**Calculated lattice parameter a, formation energy and band gap for crystals of space group P-3m1 that contain phosphorus**

For 10 crystals of space group P-3m1 that contain phosphorus I calculated the lattice parameter a, formation energy and band gap with LDA in GPAW. The results are in the table that follows.

```
crystal     a (Å)  formation energy (eV/atom)  band gap (eV)
NaAg2Au2P4  4.074                      0.0253          0.000
BaCd2P2     4.323                     -0.6209          0.646
TaPBr       3.241                     -0.6465          0.000
BaMg2P2     4.305                     -0.9799          0.994
AlP2N3      3.095                     -0.1746          0.000
CaBe2P2     3.685                     -0.7947          0.581
BaZn2P2     4.056                     -0.6773          0.288
NaCu2Au2P4  4.002                     -0.0031          0.000
BaHg2P2     4.362                     -0.4739          0.000
CaMg2P2     4.173                     -1.0187          1.193
```

I see a tendency for the formation energy to run against the band gap: where the band gap is larger, the formation energy is mostly lower. One exception is BaCd2P2: its band gap is larger than that of BaZn2P2 (0.646 eV against 0.288 eV), yet its formation energy is higher (-0.6209 eV/atom against -0.6773 eV/atom). In BaZn2P2 0.288 eV, BaCd2P2 0.646 eV, BaHg2P2 0.000 eV, where a single element is replaced by the next one down its group each time, the band gap neither rises nor falls all the way.